A table of crystals of the NiAs type: Poisson's ratio, bulk modulus and lattice parameter c

Here are 14 crystals of the NiAs type, each with its Poisson's ratio, bulk modulus and lattice parameter c as calculated using PET-OMat-S in UPET 0.3.1.

\begin{tabular}{lrrr}
\hline
crystal & Poisson's ratio & bulk modulus (GPa) & c (Å) \\
\hline
MoC & 0.2319 & 336.39 & 5.70 \\
MoP & 0.2280 & 195.61 & 6.46 \\
NbP & 0.2512 & 173.31 & 6.76 \\
AlRh & 0.3213 & 162.04 & 7.91 \\
ZnCo & 0.3431 & 138.12 & 8.34 \\
CoAg & 0.3464 & 127.11 & 9.14 \\
TiAs & 0.2935 & 112.02 & 6.17 \\
ScS & 0.2754 & 90.99 & 6.38 \\
ScSe & 0.2846 & 81.60 & 6.52 \\
ScTe & 0.2900 & 64.56 & 6.81 \\
SiGe & 0.3871 & 58.81 & 5.61 \\
SmTe & 0.3246 & 58.10 & 7.71 \\
GeSn & 0.3850 & 45.08 & 7.02 \\
InBi & 0.4317 & 42.44 & 7.58 \\
\hline
\end{tabular}

The Poisson's ratio spans the range from 0.2280 for MoP to 0.4317 for InBi. As a loose trend, the Poisson's ratio is lower in those crystals whose bulk modulus is higher.

The comparison of AlRh with ScS goes against the trend. With 162.04 GPa to 90.99 GPa, AlRh has the higher bulk modulus, but with 0.3213 to 0.2754, its Poisson's ratio is the higher of the two. Where only one element changes, going down a group of the periodic table, the Poisson's ratio climbs each time (ScS 0.2754, ScSe 0.2846, ScTe 0.2900).